Single layers that contain selenium: in-plane Young's modulus and minimum direct gap

I calculated the in-plane Young's modulus and minimum direct gap for 12 single layers that contain selenium with PBE, using the unnamed plane-wave code, and put the results in the table below.

| crystal | in-plane Young's modulus (N/m) | minimum direct gap (eV) |
|---|---|---|
| La2Se2O | 152.7 | 0.31 |
| Bi2Se2O | 151.2 | 1.11 |
| WSeS | 126.7 | 1.70 |
| ScSnBiSe4 | 80.8 | 1.05 |
| PtSe2 | 66.8 | 1.51 |
| GaInSe3 | 66.0 | 0.47 |
| Al2TeSe | 59.9 | 1.89 |
| Ga2TeSe | 57.9 | 1.23 |
| BiAsTe2Se | 55.3 | 0.90 |
| InBiTe2Se | 50.8 | 0.48 |
| In2TeSe | 41.5 | 1.15 |
| As2Se3 | 38.4 | 0.89 |

I don't see any clear relation between the minimum direct gap and the in-plane Young's modulus in this table. La2Se2O has the highest in-plane Young's modulus in the table (152.7 N/m), and As2Se3 has the lowest in-plane Young's modulus (38.4 N/m). Averaged over the 5 crystals that contain tellurium, the in-plane Young's modulus is 53.1 N/m, compared with 97.5 N/m for the others.